# Calculated lattice parameter c, mean nearest-neighbour distance and formation energy of crystals of space group P6/mmm that contain hydrogen

The table lists the lattice parameter c, mean nearest-neighbour distance and formation energy of 7 crystals of space group P6/mmm that contain hydrogen, as calculated with r2SCAN in VASP.

```
crystal   c (Å)  mean nearest-neighbour distance (Å)  formation energy (eV/atom)
ThFe2H2  3.8546                                 2.03                     −0.0858
ThCu2H2  3.9515                                 2.07                     −0.2842
ThCo2H2  3.6429                                 1.94                     −0.1706
ThNi2H2  3.5006                                 1.90                     −0.4006
ThPd2H2  3.6069                                 1.98                     −0.5615
ThV2H2   3.8935                                 2.06                      0.0431
YH2Cl    5.2628                                 2.32                     −1.2760
```

Crystals with a larger lattice parameter c tend to have a larger mean nearest-neighbour distance as well. Against this trend, the mean nearest-neighbour distance of ThCo2H2 (1.94 Å) is smaller than that of ThPd2H2 (1.98 Å), even though the lattice parameter c of ThCo2H2 (3.6429 Å) is larger than that of ThPd2H2 (3.6069 Å). Of all entries, the lattice parameter c is largest for YH2Cl (5.2628 Å) and smallest for ThNi2H2 (3.5006 Å).